In this table, 8 tantalum-doped crystals that contain sulfur appear with their density of states near the Fermi level and change in volume per atom. None of the numbers were measured. All were calculated with rVV10 in the unnamed plane-wave code.

```
crystal        crystal structure                      defect  DOS within 0.4 eV of the Fermi level (states/eV per atom)  change in volume (%)
NbS3                         P-1  Ta-doped, cell of 32 atoms                                                        0.2                  -0.1
Zr2HfTe2Se2S2                 C2  Ta-doped, cell of 27 atoms                                                        0.3                  -1.7
Hf3Te2S4                    P3m1  Ta-doped, cell of 36 atoms                                                        0.3                  -1.2
NbWS4                      P-6m2  Ta-doped, cell of 24 atoms                                                        0.4                   0.1
Zr2TiSe4S2                  P3m1  Ta-doped, cell of 36 atoms                                                        0.4                  -1.3
NbWSe3S                     Pmm2  Ta-doped, cell of 24 atoms                                                        0.4                   0.0
VPt3S8                     P-3m1  Ta-doped, cell of 36 atoms                                                        0.5                   1.6
NbS2                   CdI2 type  Ta-doped, cell of 27 atoms                                                        0.5                   0.1
```

At the top end of the change in volume per atom range stands Ta-doped VPt3S8 with 1.6 %. The bottom end is Ta-doped Zr2HfTe2Se2S2 with -1.7 %. Sorting by change in volume per atom brings out a trend: the density of states near the Fermi level is mostly higher where the change in volume per atom is larger, even if not in every case. For Ta-doped NbS3 and Ta-doped Zr2TiSe4S2 the tendency is reversed: change in volume per atom -0.1 % against -1.3 %, density of states near the Fermi level 0.2 states/eV per atom against 0.4 states/eV per atom, so Ta-doped NbS3 has the larger change in volume per atom but the lower density of states near the Fermi level.